This memo covers 13 crystals that contain titanium. For each one the table gives the minimum optical phonon frequency and mean nearest-neighbour distance, calculated with rigid-ion Morse in LAMMPS.

```
crystal	structure	min. optical phonon at Γ (cm⁻¹)	mean nearest-neighbour distance (Å)
MgTiAl2O6	P4/mmm	-247	1.967
MgTiO3	I4/mcm	-224	1.983
BaTiAl2O6	R32	-203	1.886
BaSc2TiO6	R32	-196	1.998
Ca2ZrTiO6	I4/m	-139	2.063
SrCaTi2O6	P4/mmm	-70	2.095
Sr3TiO5	I4/mcm	-62	2.144
TiO2	P6_222	26	1.781
Sr2CaTi2O7	I4mm	93	2.088
TiZnO3	R-3	141	1.922
Ti2ZnNiO6	R3	150	1.923
ZrTi3O8	P2/m	163	1.953
ZrTi3O8	P2	203	1.924
```

I find the highest minimum optical phonon frequency for ZrTi3O8 (P2), 203 cm⁻¹, and the lowest minimum optical phonon frequency for MgTiAl2O6, −247 cm⁻¹. I see no clear relation between minimum optical phonon frequency and mean nearest-neighbour distance in this table. Reading the phonon frequencies: I have written imaginary frequencies with a minus sign, and any such frequency shows that the structure is not stable in this form.